# Poisson's ratio and transverse speed of sound of crystals that contain gallium

For each of 13 crystals that contain gallium, we calculated the Poisson's ratio and transverse speed of sound with PET-MAD-S 1.6+D3(BJ), using UPET 0.3.1.

| crystal | Poisson's ratio | transverse speed of sound (km/s) |
|---|---|---|
| Ga2HgS4 (Aem2) | 0.2771 | 2.15 |
| GaInAs2 (Amm2) | 0.2702 | 2.43 |
| GaAlN2 (P3m1) | 0.2510 | 4.97 |
| GaP (zinc blende) | 0.2420 | 3.47 |
| GaRu2P (P2_1) | 0.2972 | 2.90 |
| Ga2HgS4 (Ama2) | 0.3065 | 2.01 |
| GaInAg2S4 (I-4) | 0.3903 | 1.74 |
| Ga2CuAgTe3Se (Pc) | 0.3406 | 1.76 |
| GaAs (wurtzite) | 0.2443 | 2.76 |
| AlGaIn2As2P2 (Fmm2) | 0.2799 | 2.74 |
| AlGa3In4Sb8 (I-4m2) | 0.2841 | 2.06 |
| Ga5Sb2P3 (R3m) | 0.2507 | 2.84 |
| Ga2CuAgSe4 (I-4) | 0.3478 | 1.92 |

GaInAg2S4 and GaAlN2 mark the lower and upper limits of the transverse speed of sound, with 1.74 km/s and 4.97 km/s respectively. There is a general trend for the transverse speed of sound to fall as the Poisson's ratio rises, although it does not hold for every crystal. GaRu2P goes against the trend when set beside GaInAs2. Its Poisson's ratio is higher, 0.2972 against 0.2702, while its transverse speed of sound is higher, 2.90 km/s against 2.43 km/s. The tendency fails for GaAlN2 and GaAs as well. Although GaAlN2 is the one with the higher Poisson's ratio, at 0.2510 versus 0.2443, its transverse speed of sound of 4.97 km/s is higher than the 2.76 km/s of GaAs. Averaged over the 3 crystals that contain silver, the transverse speed of sound is 1.81 km/s. For the remaining crystals the mean is 2.83 km/s. Compare GaAlN2 (Poisson's ratio 0.2510, transverse speed of sound 4.97 km/s) with Ga5Sb2P3 (Poisson's ratio 0.2507, transverse speed of sound 2.84 km/s). The Poisson's ratio nearly agrees, while the transverse speed of sound does not.

A calculation of this type does not establish that a crystal can be made, and several of the crystals here exist only on paper.